# Crystals of space group P3m1 that contain tin: mean nearest-neighbour distance and formation energy

Listed here are 10 crystals of space group P3m1 that contain tin with their mean nearest-neighbour distance and formation energy, as calculated with PBEsol in CP2K.

| crystal | mean nearest-neighbour distance (Å) | formation energy (eV/atom) |
|---|---|---|
| Si6GeSn5 | 2.50 | 0.17 |
| Hf3SnO8 | 1.92 | -2.71 |
| CoAuSn2 | 2.60 | -0.02 |
| Si7Ge3Sn2 | 2.43 | 0.12 |
| SrGaSnH | 2.19 | -0.49 |
| AgAuSn2 | 2.82 | -0.09 |
| Ge3Sn | 2.56 | 0.07 |
| Ge11Sn | 2.52 | 0.04 |
| Si5GeSn2 | 2.44 | 0.16 |
| Ge3Sn2C7 | 1.82 | 1.06 |

Between formation energy and mean nearest-neighbour distance there is no evident link in these data. I find the highest formation energy for Ge3Sn2C7 and the lowest for Hf3SnO8, at 1.06 eV/atom and -2.71 eV/atom respectively. Averaged over the 6 crystals that contain germanium, the formation energy comes to 0.27 eV/atom, against -0.83 eV/atom for the rest.